### Calculated volume per atom and density of crystals that contain tin

Calculations with PBE in VASP 6.6.1 gave the volume per atom and density of 17 crystals that contain tin. The table shows the results. The formula alone gives the mean atomic mass. No calculation is needed for it.

```json
[
  {"crystal": "Cs3Sn (Cu3Au type)", "volume per atom (Å³)": 60.33, "mean atomic mass (u)": 129, "density (g/cm³)": 3.6},
  {"crystal": "Cs2SnI6 (Fm-3m)", "volume per atom (Å³)": 48.45, "mean atomic mass (u)": 127, "density (g/cm³)": 4.4},
  {"crystal": "TiSn2Te3 (P4mm)", "volume per atom (Å³)": 36.27, "mean atomic mass (u)": 111, "density (g/cm³)": 5.1},
  {"crystal": "NaSnCl3 (cubic perovskite)", "volume per atom (Å³)": 34.40, "mean atomic mass (u)": 50, "density (g/cm³)": 2.4},
  {"crystal": "Sn2Pb (P6/mmm)", "volume per atom (Å³)": 29.91, "mean atomic mass (u)": 148, "density (g/cm³)": 8.2},
  {"crystal": "Sn3PbSe4 (I4/mmm)", "volume per atom (Å³)": 28.43, "mean atomic mass (u)": 110, "density (g/cm³)": 6.4},
  {"crystal": "Sn3Br (P4/mmm)", "volume per atom (Å³)": 28.38, "mean atomic mass (u)": 109, "density (g/cm³)": 6.4},
  {"crystal": "Si2Sn (P3m1)", "volume per atom (Å³)": 25.28, "mean atomic mass (u)": 58, "density (g/cm³)": 3.8},
  {"crystal": "Ge5SnSe6 (P-3m1)", "volume per atom (Å³)": 23.55, "mean atomic mass (u)": 80, "density (g/cm³)": 5.6},
  {"crystal": "Si4Sn (P4/mmm)", "volume per atom (Å³)": 22.78, "mean atomic mass (u)": 46, "density (g/cm³)": 3.4},
  {"crystal": "Ge5Sn (P-3m1)", "volume per atom (Å³)": 21.35, "mean atomic mass (u)": 80, "density (g/cm³)": 6.2},
  {"crystal": "Hf3SnS4 (Pmmm)", "volume per atom (Å³)": 19.25, "mean atomic mass (u)": 98, "density (g/cm³)": 8.4},
  {"crystal": "RuSn (WC type)", "volume per atom (Å³)": 17.94, "mean atomic mass (u)": 110, "density (g/cm³)": 10.2},
  {"crystal": "SnC2 (I4_1/amd)", "volume per atom (Å³)": 17.89, "mean atomic mass (u)": 48, "density (g/cm³)": 4.4},
  {"crystal": "Cu5SnO2 (P4/mmm)", "volume per atom (Å³)": 14.88, "mean atomic mass (u)": 59, "density (g/cm³)": 6.5},
  {"crystal": "SnO2 (Imm2)", "volume per atom (Å³)": 11.38, "mean atomic mass (u)": 50, "density (g/cm³)": 7.3},
  {"crystal": "SnSiO4 (P-42_1m)", "volume per atom (Å³)": 10.18, "mean atomic mass (u)": 35, "density (g/cm³)": 5.7}
]
```

- Cs3Sn has the largest volume per atom in the table, 60.33 Å³. SnSiO4 has the smallest, 10.18 Å³.
- The volume per atom and the mean atomic mass tend to rise together. A larger volume per atom usually goes with a higher mean atomic mass.
- NaSnCl3 and RuSn break the pattern. The volume per atom is 34.40 Å³ for NaSnCl3 and 17.94 Å³ for RuSn. The mean atomic mass is 50 u for NaSnCl3 and 110 u for RuSn, so that of NaSnCl3 is lower.
- Si4Sn and Cu5SnO2 are another exception. Si4Sn has the larger volume per atom, with 22.78 Å³ against 14.88 Å³. Yet its mean atomic mass is lower than that of Cu5SnO2, with 46 u against 59 u.
- Crystals that contain oxygen number 3. On average their volume per atom is 12.15 Å³, against 29.59 Å³ for the others.
- RuSn and SnC2 have nearly the same volume per atom, 17.94 Å³ and 17.89 Å³. Their mean atomic mass differs clearly: 110 u against 48 u.